Volume per atom and formation energy for a set of crystals of space group Cmcm

This table summarizes volume per atom and formation energy of 13 crystals of space group Cmcm, as computed at the MACE-MPA-0 level with MACE.

| crystal | volume per atom (Å³) | formation energy (eV/atom) |
|---|---|---|
| PbTe | 35.8 | −0.402 |
| YTlGe | 24.8 | −0.374 |
| CaSi | 23.6 | −0.549 |
| Al3Sb2As | 21.7 | −0.048 |
| BaFe2S3 | 20.4 | −0.982 |
| Ca3Sn2O7 | 13.6 | −2.487 |
| Fe2CoRh | 12.7 | −0.030 |
| BaCaTi2O6 | 12.4 | −3.216 |
| Li4PbO4 | 11.5 | −1.724 |
| Li4SnO4 | 11.0 | −1.974 |
| Li4GeO4 | 10.1 | −2.106 |
| MgTi2O4 | 10.1 | −2.950 |
| Al2SiO5 | 9.5 | −3.004 |

The data show a tendency for formation energy to be higher where volume per atom is larger. An exception is CaSi, whose volume per atom of 23.6 Å³ exceeds that of Fe2CoRh (12.7 Å³), yet whose formation energy (−0.549 eV/atom) is lower than that of Fe2CoRh (−0.030 eV/atom). Formation energy increases monotonically along Li4GeO4 −2.106 eV/atom, Li4SnO4 −1.974 eV/atom, Li4PbO4 −1.724 eV/atom, where a single element moves down its group. Among all entries, Fe2CoRh has the highest formation energy at −0.030 eV/atom, while BaCaTi2O6 has the lowest at −3.216 eV/atom.